**Results for crystals that contain boron: formation energy and shear modulus**

Listed are 11 crystals that contain boron with their formation energy and shear modulus, as calculated in Quantum ESPRESSO with PBEsol. The mean atomic mass came from the formula, not from the calculations.

| crystal | formation energy (eV/atom) | mean atomic mass (u) | shear modulus (GPa) |
|---|---|---|---|
| InB3As4 (P-43m) | 0.2773 | 56 | 65 |
| LiBO2 (I-42d) | -2.4801 | 12 | 114 |
| Y2MgB6 (R-3m) | -0.4315 | 30 | 136 |
| Al3BP2N2 (P-4m2) | -0.7838 | 23 | 93 |
| InB2AsP2 (P3m1) | 0.1153 | 46 | 43 |
| GaBP2 (Pmc2_1) | -0.2547 | 36 | 85 |
| B4PN3 (P-43m) | -0.6639 | 15 | 267 |
| AlB2SbP2 (I-4m2) | -0.0169 | 39 | 79 |
| Ti2TaB6 (R-3m) | -1.0268 | 38 | 261 |
| B4SbAs3 (P-43m) | 0.1227 | 49 | 113 |
| Sc3PbB (Pm-3m) | -0.5566 | 71 | 71 |

In shear modulus, the table spanned 43 GPa (InB2AsP2) to 267 GPa (B4PN3). On the whole, a higher mean atomic mass went with a lower shear modulus in this table. Ti2TaB6 and Al3BP2N2 did not fit the tendency. Ti2TaB6 had the higher mean atomic mass, 38 u against 23 u, and still the higher shear modulus, 261 GPa against 93 GPa. Likewise, B4SbAs3 had a higher mean atomic mass than GaBP2 (49 u against 36 u), while the shear modulus of B4SbAs3 (113 GPa) was higher than that of GaBP2 (85 GPa).